### Computed volume per atom, transverse speed of sound and bulk modulus for crystals of three elements

The table below lists the volume per atom, transverse speed of sound and bulk modulus of 19 crystals of three elements, all calculated with PET-OMAD-S in UPET.

\begin{tabular}{lrrr}
\hline
crystal & volume per atom (Å³) & transverse speed of sound (km/s) & bulk modulus (GPa) \\
\hline
YHf2Nb (Pmm2) & 22.3 & 1.15 & 85.60 \\
MgCdSe2 (P3m1) & 27.2 & 1.67 & 47.35 \\
Ag2PdSn (Pmmn) & 17.1 & 1.72 & 116.19 \\
Na4IBr3 (Pm-3m) & 28.0 & 1.81 & 19.66 \\
TaNbBi2 (Cm) & 22.4 & 1.83 & 117.40 \\
Cu2AgSn (Pm) & 15.3 & 1.85 & 105.21 \\
K3Cu3P2 (R-3m) & 22.4 & 1.89 & 28.18 \\
ZrPt2Si2 (I4/mmm) & 15.7 & 2.21 & 187.23 \\
NaLuS2 (R-3m) & 21.2 & 2.25 & 41.90 \\
Ta5NbRu6 (C2/m) & 15.5 & 2.27 & 247.18 \\
Al2InAs3 (Imm2) & 24.5 & 2.63 & 62.10 \\
TiRu6Mo (P4/mmm) & 13.8 & 3.25 & 272.19 \\
TaNbC2 (C2) & 11.0 & 3.57 & 290.67 \\
TaNb5C6 (P-6m2) & 11.3 & 3.61 & 262.35 \\
HfTa2Si6 (C222) & 14.8 & 3.62 & 163.97 \\
Hf3Ti5N8 (Pmmm) & 10.2 & 4.14 & 260.50 \\
RuSiO4 (I4\_1md) & 9.1 & 4.84 & 275.03 \\
Nb2MoB6 (R-3m) & 8.9 & 4.94 & 256.34 \\
Si7SnC8 (R3m) & 11.0 & 6.27 & 199.39 \\
\hline
\end{tabular}

As a rule, though not always, a crystal with a higher bulk modulus has a smaller volume per atom. The trend does not hold for TaNbC2 and Nb2MoB6. With 290.67 GPa, TaNbC2 has the higher bulk modulus (against 256.34 GPa for Nb2MoB6), but its volume per atom is larger: 11.0 Å³ against 8.9 Å³. Another case of this kind is TaNbBi2 compared with NaLuS2. Although the bulk modulus of TaNbBi2 (117.40 GPa) is higher than that of NaLuS2 (41.90 GPa), the volume per atom of TaNbBi2 (22.4 Å³) is larger than that of NaLuS2 (21.2 Å³).